## Calculated minimum direct gap and mean nearest-neighbour distance for films with (100) faces

The table lists minimum direct gap and mean nearest-neighbour distance for 9 films with (100) faces, calculated at the PBEsol level with Quantum ESPRESSO.

| crystal | crystal structure | film | minimum direct gap (eV) | mean nearest-neighbour distance (Å) |
|---|---|---|---|---|
| Pb2TeSe(100) | C2/m | 14.5 Å | 0.50 | 2.9766 |
| NaZnSb(100) | P4/nmm | 4.4 Å | 0.51 | 2.7528 |
| In5SbP4(100) | I-4m2 | 8.5 Å | 0.72 | 2.5541 |
| YOF(100) | P4/nmm | 9.5 Å | 4.25 | 2.2258 |
| HfSnO4(100) | Cmmm | 10.2 Å | 1.22 | 2.0179 |
| HfTiO4(100) | C2/m | 15.0 Å | 2.17 | 1.9622 |
| TiSnO4(100) | Pmn2_1 | 6.2 Å | 1.68 | 1.8754 |
| SiO2(100) | rutile | 12.6 Å | 4.69 | 1.7452 |
| AlBN2(100) | Pmn2_1 | 12.7 Å | 2.81 | 1.6197 |

Where the mean nearest-neighbour distance is larger, the minimum direct gap is mostly smaller. Compare YOF(100) with TiSnO4(100): the mean nearest-neighbour distance is 2.2258 Å against 1.8754 Å, while the minimum direct gap is 4.25 eV against 1.68 eV, so the minimum direct gap of YOF(100) is larger despite its larger mean nearest-neighbour distance.